# Computed minimum direct gap and effective electron mass of crystals that contain silver

This page collects calculated values of minimum direct gap and effective electron mass for 8 crystals that contain silver. All calculations were carried out in GPAW 26.7.0 with WC. The geometries were taken from an earlier relaxation performed with r2SCAN.

| crystal | structure | minimum direct gap (eV) | electron mass (mₑ) |
|---|---|---|---|
| NbVAg2O6 | Fm-3m | 0.346 | 0.270 |
| AlGaAg2Te4 | I-4 | 0.611 | 0.070 |
| AlGaAg2Se4 | I-4 | 0.668 | 0.088 |
| GaAg2BiS4 | I-42m | 0.950 | 0.616 |
| AlGaAg2S4 | I-42m | 0.967 | 0.172 |
| ScGaAg2S4 | I-42m | 1.315 | 0.714 |
| Sc2CuAgO4 | P-6m2 | 2.270 | 0.784 |
| Y2CuAgO4 | P-6m2 | 2.342 | 0.772 |

The largest minimum direct gap in the table belongs to Y2CuAgO4 (2.342 eV), and the smallest to NbVAg2O6 (0.346 eV). The minimum direct gaps and effective electron masses broadly follow each other: where the minimum direct gap is larger, the effective electron mass is mostly larger too. AlGaAg2Se4 and NbVAg2O6 run counter to this tendency. AlGaAg2Se4 has the larger minimum direct gap of the two, 0.668 eV against 0.346 eV, but a smaller effective electron mass, 0.088 mₑ against 0.270 mₑ. With minimum direct gaps of 0.950 eV and 0.967 eV, GaAg2BiS4 and AlGaAg2S4 are nearly alike in this respect, but their effective electron masses, 0.616 mₑ and 0.172 mₑ, are clearly apart.